Crystals that contain chlorine: minimum direct gaps

For 6 crystals that contain chlorine, the table gives the minimum direct gaps as calculated with revPBE in Quantum ESPRESSO. Before these calculations, the structures had been relaxed with another method, PBE. Mean atomic masses come straight from the formula, not from the calculations.

| crystal | structure | mean atomic mass (u) | minimum direct gap (eV) |
|---|---|---|---|
| TaClO2 | P4/mmm | 62.1 | 2.2 |
| Bi4PClO4 | C2/m | 96.6 | 0.5 |
| CsInCl2 | Cmcm | 79.7 | 2.1 |
| CsMgCl3 | P6_3/mmc | 52.7 | 5.4 |
| CsCuCl2 | Cmcm | 66.8 | 2.0 |
| LaClO | P4/nmm | 63.5 | 4.0 |

For the minimum direct gap, the extremes are CsMgCl3 at 5.4 eV and Bi4PClO4 at 0.5 eV. On the whole, the minimum direct gap is smaller where the mean atomic mass is higher. Against this tendency, CsInCl2 has a higher mean atomic mass than CsCuCl2 (79.7 u against 66.8 u) and still a larger minimum direct gap (2.1 eV against 2.0 eV).